Here are 9 point defects in crystals that contain aluminium with their density of states near the Fermi level and substitution energy. The values were calculated with PBEsol, using VASP 6.6.1.

```
crystal	crystal structure	defect	DOS within 0.4 eV of the Fermi level (states/eV per atom)	substitution energy (eV)
Al2Fe6C	P4/mmm	Mo-doped, cell of 36 atoms	0.885	1.0
ZrAl2	P6_3/mmc	Cd-doped, cell of 36 atoms	0.414	0.7
Ti2NbAl9	C2/m	Ga-doped, cell of 36 atoms	0.356	0.0
Li2AlGa2Ge	Cm	Zn-doped, cell of 24 atoms	0.297	0.4
SrAl4	I4/mmm	In-doped, cell of 25 atoms	0.292	0.0
MgAl2Cu	Cmcm	Au-doped, cell of 32 atoms	0.270	-0.8
TaNbAl6	C2/m	In-doped, cell of 48 atoms	0.176	1.1
Al4SbP3	R3m	Fe-doped, cell of 32 atoms	0.166	2.0
AlB3Sb2P2	Cmm2	Si-doped, cell of 32 atoms	0.130	0.5
```

In this table the density of states near the Fermi level and the substitution energy show no clear relation to each other. The density of states near the Fermi level is highest for Mo-doped Al2Fe6C (0.885 states/eV per atom) and lowest for Si-doped AlB3Sb2P2 (0.130 states/eV per atom). The defects are neutral, and their energies refer to atoms exchanged with the pure elements.